Calculated gap between filled and empty levels and maximum atomic spin moment of point defects in crystals that contain silicon

The following table summarizes the gap between filled and empty levels and maximum atomic spin moment calculated for 9 point defects in crystals that contain silicon, where every calculation used r2SCAN in GPAW 26.7.0.

| crystal | crystal structure | defect | gap between filled and empty levels (eV) | max. spin moment of an atom (μB) |
|---|---|---|---|---|
| K3SiF7 | P4/mbm | F vacancy (3-fold site), cell of 43 atoms | 2.3 | 0.24 |
| Al2SiO5 | Pnma | P-doped, cell of 32 atoms | 1.0 | 0.32 |
| SiGeN2O | Cc | N vacancy (next to 2 Ge and 1 Si), cell of 29 atoms | 1.0 | 0.20 |
| Si2GeN4 | P1 | N vacancy (site 6 of 16), cell of 27 atoms | 0.5 | 0.24 |
| Si5SnN8 | R-3m | N vacancy (next to 4 Si), cell of 27 atoms | 0.3 | 0.23 |
| BaTiSi3O9 | P-6c2 | H interstitial, cell of 29 atoms | 0.1 | 0.61 |
| Si | diamond | Nb-doped, cell of 32 atoms | 0.0 | 0.59 |
| SiGe3 | C2/m | Mn-doped, cell of 32 atoms | 0.0 | 3.54 |
| SiS2 | I-42d | Mn-doped, cell of 24 atoms | 0.0 | 3.13 |

The largest maximum atomic spin moment in the table is found for Mn-doped SiGe3, at 3.54 μB, and the smallest for the N vacancy in SiGeN2O, at 0.20 μB. Across the table, the gap between filled and empty levels generally runs opposite to the maximum atomic spin moment: where the maximum atomic spin moment is larger, the gap between filled and empty levels is usually smaller. Not all pairs follow the trend. For P-doped Al2SiO5, the maximum atomic spin moment is larger than for the N vacancy in Si5SnN8 (0.32 μB against 0.23 μB), while the gap between filled and empty levels of P-doped Al2SiO5 (1.0 eV) is larger than that of the N vacancy in Si5SnN8 (0.3 eV). The 3 crystals that contain nitrogen have a mean maximum atomic spin moment of 0.22 μB, while the remaining ones average 1.41 μB.